The minimum direct gaps of 7 crystals that contain cadmium were calculated with HSE06@PBE in GPAW, and the results are collected in the following table. The calculations were done on structures relaxed beforehand with a separate method, rev-vdW-DF2. Note that the column for the mean atomic mass comes from the formula alone and not from the calculations.

| crystal | mean atomic mass (u) | minimum direct gap (eV) |
|---|---|---|
| CdPbO2 (C2/m) | 87.9 | 2.254 |
| CdSnSeS (R3m) | 85.5 | 0.817 |
| ZnCdBr4 (P2/m) | 82.9 | 4.070 |
| CdSn3O4 (C2/m) | 66.6 | 1.869 |
| CdSn3O4 (Cm) | 66.6 | 1.634 |
| CdSnO2 (P4/nmm) | 65.8 | 1.828 |
| ZnCdGe2O4 (Cm) | 48.4 | 2.794 |

The mean atomic mass does not follow the minimum direct gap in any obvious way here. If we split the table, the 4 crystals that contain tin come to a mean minimum direct gap of 1.537 eV, and the remaining ones to 3.039 eV. The minimum direct gap is largest for ZnCdBr4, at 4.070 eV, and smallest for CdSnSeS, at 0.817 eV.